Below are 7 point defects in crystals that contain carbon with their maximum shift of a host atom, outward shift of the neighbours and defect formation energy. All values were calculated with MACE-MPA-0 using MACE.

```json
[
  {"crystal": "C", "crystal structure": "C2/m", "defect": "C vacancy (site 3 of 4), cell of 31 atoms", "max. shift of a host atom (Å)": 0.251, "mean outward shift of neighbours (Å)": 0.22, "defect formation energy (eV)": 3.36},
  {"crystal": "TiTaWC3", "crystal structure": "Imm2", "defect": "C vacancy (site 3 of 3), cell of 29 atoms", "max. shift of a host atom (Å)": 0.116, "mean outward shift of neighbours (Å)": 0.09, "defect formation energy (eV)": -0.16},
  {"crystal": "ZrTa3C4", "crystal structure": "P2_1/m", "defect": "C vacancy (next to 5 Ta and 1 Zr), cell of 31 atoms", "max. shift of a host atom (Å)": 0.071, "mean outward shift of neighbours (Å)": 0.05, "defect formation energy (eV)": 0.68},
  {"crystal": "HfNbC2", "crystal structure": "P4/mmm", "defect": "Hf-on-Nb antisite, cell of 32 atoms", "max. shift of a host atom (Å)": 0.024, "mean outward shift of neighbours (Å)": 0.02, "defect formation energy (eV)": -0.90},
  {"crystal": "HfTaC2", "crystal structure": "R-3m", "defect": "Ta-on-Hf antisite, cell of 28 atoms", "max. shift of a host atom (Å)": 0.031, "mean outward shift of neighbours (Å)": -0.03, "defect formation energy (eV)": 0.90},
  {"crystal": "ZrNbC2", "crystal structure": "R-3m", "defect": "Nb-on-Zr antisite, cell of 28 atoms", "max. shift of a host atom (Å)": 0.040, "mean outward shift of neighbours (Å)": -0.04, "defect formation energy (eV)": 0.75},
  {"crystal": "Ti3Al2W3C4", "crystal structure": "P-3m1", "defect": "W vacancy (3-fold site), cell of 47 atoms", "max. shift of a host atom (Å)": 0.062, "mean outward shift of neighbours (Å)": -0.04, "defect formation energy (eV)": 3.46}
]
```

On the whole, the outward shift of the neighbours rises with the maximum shift of a host atom. For the W vacancy in Ti3Al2W3C4 and the Hf-on-Nb antisite in HfNbC2 the order is different: the W vacancy in Ti3Al2W3C4 has the larger maximum shift of a host atom (0.062 Å versus 0.024 Å), while its outward shift of the neighbours (-0.04 Å) is smaller than that of the Hf-on-Nb antisite in HfNbC2 (0.02 Å).

Only neutral defects are considered, with atoms exchanged with the pure elements.